This entry covers 9 point defects in crystals that contain fluorine. Their maximum gap near the Fermi level and maximum atomic spin moment were calculated with HSE06@PBE, using GPAW. Before these calculations, each structure had been relaxed with PBEsol.

```
crystal   crystal structure                                                                      defect  max. gap near the Fermi level (eV)  max. spin moment of an atom (μB)
MgF2               P4_2/mnm            S-doped, −1% biaxial strain in the (001) plane, cell of 24 atoms                                 3.5                              0.45
NaLi4F5              I4/mmm                                                  Zn-doped, cell of 50 atoms                                 6.6                              0.40
AlF3                   R-3c                                                Al vacancy, cell of 31 atoms                                 8.6                              0.33
BaPbF6                 R-3m  F interstitial, +1.6% biaxial strain in the (0001) plane, cell of 25 atoms                                 4.3                              0.29
AlTlF4               I4/mcm                                                   O-doped, cell of 24 atoms                                 3.1                              0.28
TlPF6                  R-3m                                                  Pb-doped, cell of 32 atoms                                 5.3                              0.26
ZrHfN2F2              P-4m2                                                Hf vacancy, cell of 23 atoms                                 2.0                              0.17
Tl2SiF6               Fm-3m                                                 F vacancy, cell of 35 atoms                                 4.2                              0.13
RbBF4                  Cmcm                                   F vacancy (site 2 of 2), cell of 35 atoms                                 6.2                              0.13
```

The maximum gap near the Fermi level and the maximum atomic spin moment show no clear relation in this table.